Each row gives the maximum gap near the Fermi level, maximum atomic spin moment and substitution energy of one of 6 point defects in crystals that contain zirconium, as calculated with r2SCAN in VASP.

```
crystal    crystal structure                             defect  max. gap near the Fermi level (eV)  max. spin moment of an atom (μB)  substitution energy (eV)
ZrHfGe2O8               P422          Y-doped, cell of 48 atoms                                4.14                               0.0                       2.1
ZrTiP2Cl2                  –  Ga-doped, sheet, cell of 36 atoms                                1.19                               0.2                       2.2
Zr2HfTiO8                 P2          F-doped, cell of 48 atoms                                3.37                               0.3                       0.4
Zr3GeO8                I-42m          P-doped, cell of 24 atoms                                1.03                               0.3                       8.2
ZrO2                  Pca2_1          N-doped, cell of 24 atoms                                2.17                               0.6                       5.3
ZrHf3O8                I-42m          V-doped, cell of 24 atoms                                1.79                               1.0                       4.2
```

Of all entries, Y-doped ZrHfGe2O8 has the largest maximum gap near the Fermi level, at 4.14 eV, and P-doped Zr3GeO8 the smallest, at 1.03 eV. The tendency is clear but not strict: a larger maximum gap near the Fermi level usually means a lower substitution energy. N-doped ZrO2 and Ga-doped ZrTiP2Cl2 do not fit. The maximum gap near the Fermi level is larger for N-doped ZrO2 (2.17 eV against 1.19 eV), while the substitution energy of N-doped ZrO2 is higher (5.3 eV against 2.2 eV).